For a first look at crystals that contain sulfur, the table shows the minimum direct gaps of 14 of them, as calculated with LAK in VASP. The crystal structures themselves come from an earlier relaxation with PBE+D3(BJ), a separate method. The mean atomic mass only depends on which atoms are in the formula, so it is not part of the calculated results.

| crystal | structure | mean atomic mass (u) | minimum direct gap (eV) |
|---|---|---|---|
| Sn3Se5S | R3 | 87.0 | 1.305 |
| Hf2SnSe3S3 | Cm | 89.9 | 1.427 |
| Sb2TeSeS | R3m | 96.4 | 0.752 |
| ZrHfSe2S2 | Cm | 82.0 | 0.954 |
| HfS2 | P6_3mc | 80.9 | 2.444 |
| WMoSe2S2 | P-6m2 | 83.6 | 1.295 |
| HfS2 | CdI2 type | 80.9 | 2.387 |
| Bi2SeS2 | P-3m1 | 112.2 | 1.080 |
| Al4Se3S | P3m1 | 47.1 | 3.066 |
| In2Sb2Te3S3 | Cm | 95.2 | 0.269 |
| Mo2TeSe2S | P3m1 | 84.9 | 0.803 |
| BiSb3Te5S | R3m | 124.4 | 0.253 |
| WMoS4 | Pmma | 68.0 | 1.652 |
| Sb2S3 | C2/m | 67.9 | 1.407 |

As a general tendency, the minimum direct gap is smaller where the mean atomic mass is higher. The trend is not followed by Hf2SnSe3S3 and ZrHfSe2S2. The mean atomic mass of Hf2SnSe3S3 is higher (89.9 u, against 82.0 u for ZrHfSe2S2), while the minimum direct gap of Hf2SnSe3S3, at 1.427 eV, is larger than the 0.954 eV of ZrHfSe2S2. For ZrHfSe2S2, the mean atomic mass is 82.0 u and the minimum direct gap is 0.954 eV. For HfS2 (CdI2 type), the mean atomic mass is close at 80.9 u, but the minimum direct gap is clearly different at 2.387 eV.